Maximum atomic spin moment and maximum gap near the Fermi level of point defects in crystals that contain oxygen

The table lists the maximum atomic spin moment and maximum gap near the Fermi level of 8 point defects in crystals that contain oxygen, calculated with vdW-DF-C09 in SIESTA. Each structure was first relaxed with PBE.

```
crystal	crystal structure	defect	max. spin moment of an atom (μB)	max. gap near the Fermi level (eV)
ScFeBi2O6	R3	Ni-doped, cell of 40 atoms	3.984	0.5
Ni2SiO4	spinel	Al-doped, cell of 28 atoms	1.520	0.5
MnSnO3	R-3	Sn-on-Mn antisite, cell of 40 atoms	4.507	0.8
GaInO3	P6_3/mmc	Cd-doped, cell of 30 atoms	0.146	1.0
MgZnO2	Pmn2_1	Cu-doped, cell of 32 atoms	0.569	1.2
Zr3HfO8	Amm2	6.25% N	0.608	2.8
ZrSiO4	I-4m2	Ta-doped, −3.6% biaxial strain in the (001) plane, cell of 30 atoms	0.421	2.9
MgSiO3	C2/m	Li-doped, cell of 30 atoms	0.181	4.4
```

Where the maximum atomic spin moment is larger, the maximum gap near the Fermi level tends to be smaller. The trend fails for Zr3HfO8 with 6.25% N against Cd-doped GaInO3. With the larger maximum atomic spin moment (0.608 μB against 0.146 μB), Zr3HfO8 with 6.25% N has the larger maximum gap near the Fermi level (2.8 eV against 1.0 eV). The 3 crystals that contain silicon average 2.6 eV in maximum gap near the Fermi level, the others 1.3 eV.